# Outward shift of the neighbours and maximum shift of a host atom for a set of germanium vacancies in crystals that contain germanium

The following table summarises the outward shift of the neighbours and maximum shift of a host atom obtained so far for 9 germanium vacancies in crystals that contain germanium. Every value comes from a calculation with Tersoff, run in LAMMPS 22 Jul 2025.

| crystal | crystal structure | defect | mean outward shift of neighbours (Å) | max. shift of a host atom (Å) |
|---|---|---|---|---|
| SiGe9 | R3m | Ge vacancy (site 4 of 9), cell of 29 atoms | 0.1 | 0.200 |
| Si4Ge | Cm | Ge vacancy (site 2 of 2), cell of 29 atoms | 0.2 | 0.230 |
| SiGe7 | Pmm2 | Ge vacancy (site 1 of 5), +3% biaxial strain in the (100) plane, cell of 31 atoms | 0.2 | 0.322 |
| Si5Ge | P3m1 | Ge vacancy, cell of 23 atoms | 0.1 | 0.221 |
| Si3Ge2 | Cm | Ge vacancy (next to 4 Si), cell of 29 atoms | 0.2 | 0.248 |
| SiGe3 | P3m1 | Ge vacancy (site 2 of 6), cell of 31 atoms | 0.1 | 0.107 |
| Si7Ge9 | Pm | Ge vacancy (site 8 of 9), cell of 31 atoms | 0.1 | 0.145 |
| Si7Ge3 | C2 | Ge vacancy (site 2 of 2), cell of 39 atoms | 0.2 | 0.209 |
| Si11Ge5 | Pm | Ge vacancy (site 2 of 5), cell of 31 atoms | 0.1 | 0.207 |

Among these crystals, the Ge vacancy in SiGe7 has the largest maximum shift of a host atom, at 0.322 Å, while the Ge vacancy in SiGe3 has the smallest, at 0.107 Å. There is a general tendency for the outward shift of the neighbours to be larger where the maximum shift of a host atom is larger, even if not every crystal follows it. The comparison between the Ge vacancy in Si5Ge and the Ge vacancy in Si7Ge3 runs the other way. Although the maximum shift of a host atom of the Ge vacancy in Si5Ge is larger, at 0.221 Å against 0.209 Å, its outward shift of the neighbours is smaller, at 0.1 Å against 0.2 Å. The outward shift of the neighbours of the Ge vacancy in Si7Ge3 and of the Ge vacancy in Si11Ge5 differs clearly (0.2 Å and 0.1 Å) even though their maximum shift of a host atom is nearly identical (0.209 Å and 0.207 Å).